## Calculated change in volume per atom and gap between filled and empty levels of point defects in crystals that contain oxygen

For 11 point defects in crystals that contain oxygen, the change in volume per atom and gap between filled and empty levels were calculated with r2SCAN+rVV10 in VASP 6.6.1 and are given in the table.

```
crystal    crystal structure                      defect  change in volume (%)  gap between filled and empty levels (eV)
BaZrO3      cubic perovskite  In-doped, cell of 40 atoms                 0.448                                      0.00
CeO2                fluorite   P-doped, cell of 24 atoms                 5.242                                      0.00
SnO                   Pmn2_1                      25% Bi                -4.495                                      0.00
Bi2TeO2               I4/mmm                      25% Sb                -1.266                                      0.15
Ba2TaAlO6             P4/mmm  Pb-doped, cell of 40 atoms                 7.191                                      0.17
Al3GaO6                   R3  Pb-doped, cell of 40 atoms                 4.799                                      0.41
ZrO2                P4_2/nmc   V-doped, cell of 24 atoms                -1.910                                      0.48
MoO3                    Pnma                    12.5% Mn                -1.510                                      0.61
Ba2ZrHfO6              Fm-3m                       25% V                -1.929                                      0.76
NiIClO8                   R3   N-doped, cell of 33 atoms                 0.422                                      1.23
WMoO6                     Pm   N-doped, cell of 32 atoms                 0.772                                      1.27
```

The table shows no clear relation between the gap between filled and empty levels and the change in volume per atom.